Below are net spin moments per atom of 14 crystals of four elements, calculated with r2SCAN using VASP 6.6.1. The structures used here had earlier been relaxed with PBE+U. The mean atomic mass is not a calculated result. It follows from the formula.

| crystal | net moment per atom (μB) | mean atomic mass (u) |
|---|---|---|
| NbFe6Pb4O16 (C2) | 0.00 | 56.0 |
| Sr5Mn2BiO10 (I4/mmm) | 0.39 | 50.9 |
| Cr4Pb2O9F2 (C2/m) | 0.47 | 47.3 |
| BaNi2AgF7 (Imma) | 0.00 | 45.1 |
| CaCo3Sn4O12 (Im-3) | 0.15 | 44.2 |
| RbCrSe2O6 (P6_3mc) | 0.30 | 39.1 |
| LuMn4Cu3O12 (Im-3) | 0.80 | 38.9 |
| V3Mn4PbO12 (R-3) | 1.05 | 38.6 |
| BaCrFeF7 (C2/c) | 0.00 | 37.8 |
| Rb2LiCrF6 (Fm-3m) | 0.30 | 34.4 |
| SrMn3Fe4O12 (Immm) | 0.18 | 33.4 |
| Mn2Cr3FeO8 (R-3m) | 0.28 | 32.1 |
| NaYV2O6 (Pmn2_1) | 0.00 | 31.0 |
| Li2Cr3FeO8 (Cc) | 0.14 | 25.3 |

Close in mean atomic mass, at 39.1 u and 38.6 u, the crystals RbCrSe2O6 and V3Mn4PbO12 are far apart in net spin moment per atom, at 0.30 μB and 1.05 μB. No clear trend links mean atomic mass to net spin moment per atom in this set. Split by whether they contain manganese, the crystals differ in mean net spin moment per atom: 0.54 μB for those 5, 0.15 μB for the others.